This table gives lattice parameter a and density for 10 crystals with the half-Heusler structure. Calculations done in GPAW at the MS2 level.

| crystal | a (Å) | density (g/cm³) |
|---|---|---|
| LiTlC | 5.529 | 8.8 |
| ScAuGe | 6.215 | 8.7 |
| NbRhGe | 5.919 | 8.6 |
| ScAuSi | 6.152 | 7.7 |
| LiInC | 5.371 | 5.7 |
| LiGaC | 4.985 | 4.8 |
| LiInSi | 6.217 | 4.1 |
| LiMgSn | 6.362 | 3.9 |
| LiMgAs | 6.158 | 3.0 |
| LiAlC | 4.899 | 2.6 |

In this table, density does not track lattice parameter a in any visible way. Split the table. The 7 crystals that contain lithium have a mean density of 4.7 g/cm³. The remaining ones have 8.3 g/cm³.